# Tantalum vacancies: density of states near the Fermi level and defect formation energy

For 11 tantalum vacancies, the density of states near the Fermi level and defect formation energy were calculated with PBEsol in VASP and are given in the table.

```
crystal  crystal structure                                                                 defect  DOS within 0.4 eV of the Fermi level (states/eV per atom)  defect formation energy (eV)
TaNbC2                 P-6                             Ta vacancy (site 2 of 3), cell of 35 atoms                                                       0.34                         7.015
TaV4Mo               F-43m                                           Ta vacancy, cell of 23 atoms                                                       1.09                         6.202
HfTa2C3              P-3m1                             Ta vacancy (site 1 of 3), cell of 47 atoms                                                       0.28                         5.929
Ta2NbN3               Pmm2                             Ta vacancy (site 3 of 3), cell of 23 atoms                                                       0.26                         5.272
ZrTa3C4              Pm-3m                                           Ta vacancy, cell of 31 atoms                                                       0.26                         5.130
TaWC                  P3m1                                           Ta vacancy, cell of 26 atoms                                                       0.43                         4.523
TaNb4N5              P-6m2                                           Ta vacancy, cell of 39 atoms                                                       0.22                         3.925
Ta3AlC2           P6_3/mmc                             Ta vacancy (3-fold site), cell of 47 atoms                                                       0.26                         3.816
TaC                 I4/mmm  Ta vacancy, −1.6% biaxial strain in the (001) plane, cell of 31 atoms                                                       0.31                         2.969
TaWMoN3             Pmn2_1                                           Ta vacancy, cell of 23 atoms                                                       0.34                         1.079
TaWN2                P-6m2                                           Ta vacancy, cell of 35 atoms                                                       0.29                         0.016
```

No systematic connection between the defect formation energy and the density of states near the Fermi level can be made out from the values listed.

With atoms exchanged with the pure elements as reference, the energies of the neutral defects are given.